This page gathers volume per atom and density for 9 crystals of space group P6_3/mmc. None of these numbers are measured. They come from PBE calculations run in the unnamed code. Unlike the other columns, the mean atomic mass is taken from the formula and not from the calculations.

| crystal | mean atomic mass (u) | volume per atom (Å³) | density (g/cm³) |
|---|---|---|---|
| Ru3Mo2 | 99.0 | 14.6 | 11.27 |
| NbMnP2 | 52.4 | 14.1 | 6.17 |
| Si2Sn3 | 82.5 | 24.5 | 5.59 |
| ZrOs3 | 165.5 | 15.9 | 17.31 |
| KOs3 | 152.4 | 26.9 | 9.42 |
| CsNi | 95.8 | 64.3 | 2.48 |
| S | 32.1 | 22.7 | 2.34 |
| In | 114.8 | 27.5 | 6.93 |
| Si4C | 24.9 | 12.7 | 3.26 |

If you compare pairs of crystals, the one with the higher mean atomic mass mostly also has the higher density. An example that breaks the pattern: CsNi (mean atomic mass 95.8 u, density 2.48 g/cm³) and NbMnP2 (mean atomic mass 52.4 u, density 6.17 g/cm³). Although the mean atomic mass of CsNi is higher, its density is lower. Although CsNi has the heavier atoms, it is the less dense of the two. Its volume per atom of 64.3 Å³, against 14.1 Å³ for NbMnP2, more than makes up for the extra mass. Among these crystals, ZrOs3 has the highest density (17.31 g/cm³) and S the lowest (2.34 g/cm³).